Calculated Young's modulus and Debye temperature of crystals of space group Imm2

The values in the table below are the Young's modulus and Debye temperature of 6 crystals of space group Imm2, calculated with EAM using LAMMPS. The column with the mean atomic mass needs no calculation, as it is fixed by the formula.

```
crystal	mean atomic mass (u)	Young's modulus (GPa)	elastic Debye temperature (K)
FeCoNi	58	144.8	374.81
Fe2CoNi2	58	141.4	371.59
FeCoPd	74	137.6	328.37
Ni3Au	93	122.9	276.36
FeCoPt	103	129.8	266.19
TiAu3Pt5	179	96.5	180.87
```

The Debye temperature and the mean atomic mass broadly run against each other here, so that a higher Debye temperature usually comes with a lower mean atomic mass. The 3 crystals that contain nickel have a mean Debye temperature of 340.92 K, while the others average 258.48 K.